A table of computed change in volume per atom and distance to the site's neighbours for point defects in crystals that contain boron

We report the change in volume per atom and distance to the site's neighbours of 7 point defects in crystals that contain boron. All values were computed with r2SCAN in VASP.

| crystal | crystal structure | defect | change in volume (%) | mean distance to neighbours (Å) |
|---|---|---|---|---|
| LaRu3B2 | P6/mmm | 25% Y | -0.845 | 3.159 |
| SrB6 | Pm-3m | Na-doped, cell of 56 atoms | -0.358 | 3.072 |
| Al5B2P7 | Imm2 | Hg-doped, cell of 28 atoms | 0.860 | 2.499 |
| V3B2 | P4/mbm | Ti-doped, cell of 30 atoms | 0.986 | 2.303 |
| Al3BN4 | P-42m | Si-doped, +2.4% biaxial strain in the (001) plane, cell of 32 atoms | 1.263 | 1.740 |
| B2PN | R3m | Ge-doped, cell of 52 atoms | 2.736 | 1.846 |
| B2SbAs | R3m | Ge-doped, cell of 32 atoms | 3.385 | 2.442 |

A larger change in volume per atom usually goes with a smaller distance to the site's neighbours in this set. Compare Ge-doped B2SbAs with Si-doped Al3BN4. The change in volume per atom is larger for Ge-doped B2SbAs (3.385 % against 1.263 %). The distance to the site's neighbours is larger for Ge-doped B2SbAs (2.442 Å against 1.740 Å). LaRu3B2 with 25% Y has the largest distance to the site's neighbours in the table, at 3.159 Å. Si-doped Al3BN4 has the smallest, at 1.740 Å.